The table below gives the elastic constant C33, transverse speed of sound and lattice parameter a for 7 crystals of space group P4/nmm that contain gallium. All values were obtained from PET-OMat-S calculations carried out in UPET.

```
crystal    C33 (GPa)  transverse speed of sound (km/s)   a (Å)
Cr4AlGa       212.98                               3.7  2.9739
MgCr4Ga       158.59                               3.3  2.9981
Cr4GaIn       154.81                               3.1  3.0005
ZnCr4Ga       148.65                               3.1  2.9897
YTiGa         109.86                               2.5  4.1081
LaZn2GaAs     104.99                               1.8  4.5588
YMnGa          79.54                               2.3  4.1363
```

A higher transverse speed of sound is, for most of the crystals, accompanied by a smaller lattice parameter a. For MgCr4Ga and ZnCr4Ga the trend is reversed: MgCr4Ga has the higher transverse speed of sound of the two (3.3 km/s against 3.1 km/s), while its lattice parameter a is larger (2.9981 Å against 2.9897 Å). Values of the lattice parameter a span the interval between 2.9739 Å, found for Cr4AlGa, and 4.5588 Å, found for LaZn2GaAs. The 4 crystals that contain chromium have a mean lattice parameter a of 2.9905 Å, compared with 4.2677 Å for the remaining crystals.